### Density of states near the Fermi level and lattice parameter c for a set of crystals of space group P6_3/mmc that contain germanium

We report the density of states near the Fermi level and lattice parameter c of 10 crystals of space group P6_3/mmc that contain germanium, calculated at the PBE level with Quantum ESPRESSO.

| crystal | DOS within 0.2 eV of the Fermi level (states/eV per atom) | c (Å) |
|---|---|---|
| La2Ge | 1.493 | 6.819 |
| Co2Ge | 1.066 | 5.000 |
| MnCoGe | 0.744 | 5.132 |
| Ni2Ge | 0.634 | 5.096 |
| Pd2Ge | 0.555 | 5.699 |
| Pt2Ge | 0.536 | 6.159 |
| Ga3Ge | 0.475 | 4.934 |
| Al3Ge | 0.465 | 4.819 |
| LaCrGe3 | 0.397 | 5.766 |
| LaMoGe3 | 0.379 | 5.782 |

The density of states near the Fermi level ranges from 0.379 states/eV per atom for LaMoGe3 to 1.493 states/eV per atom for La2Ge. The density of states near the Fermi level does not follow the lattice parameter c in any obvious way here. A similar lattice parameter c does not mean a similar density of states near the Fermi level: Co2Ge and Ga3Ge have 5.000 Å and 4.934 Å, but 1.066 states/eV per atom and 0.475 states/eV per atom. The series Ni2Ge 0.634 states/eV per atom, Pd2Ge 0.555 states/eV per atom, Pt2Ge 0.536 states/eV per atom shows a density of states near the Fermi level that decreases at every step down the group.